The table below lists the maximum zone-centre phonon frequency without LO shift, elastic constant C11 and bulk modulus of 9 crystals of space group P3m1, which I calculated with SevenNet-l3i5 in SevenNet 0.13.0.

```
crystal     max. phonon at Γ, no LO shift (cm⁻¹)  C11 (GPa)  bulk modulus (GPa)
CrWCN                                        881      738.1              384.76
Ta2WCN2                                      621      533.7              341.66
TiNb2CN2                                     605      410.8              263.95
Ti2Nb3WN6                                    607      309.7              238.77
InB3N4                                      1300      399.9              230.53
TiAlCo8W2                                    400      338.8              210.72
TiNbAl2Co8                                   357      294.2              185.78
Si3Ge3Sn2                                    391       93.5               58.11
Cd6TeS5                                      280       69.8               49.45
```

I find the highest maximum zone-centre phonon frequency without LO shift for InB3N4, at 1300 cm⁻¹, and the lowest for Cd6TeS5, at 280 cm⁻¹. Broadly, I see elastic constant C11 and maximum zone-centre phonon frequency without LO shift rising and falling together here, in the sense that a higher elastic constant C11 tends to come with a higher maximum zone-centre phonon frequency without LO shift.

I would point to Ta2WCN2 and InB3N4 as a case that goes against this. Although Ta2WCN2 has the higher elastic constant C11 (533.7 GPa, compared with 399.9 GPa), its maximum zone-centre phonon frequency without LO shift (621 cm⁻¹) is lower than that of InB3N4 (1300 cm⁻¹). Among the 5 crystals that contain nitrogen, the maximum zone-centre phonon frequency without LO shift averages 803 cm⁻¹. Among the others it averages 357 cm⁻¹.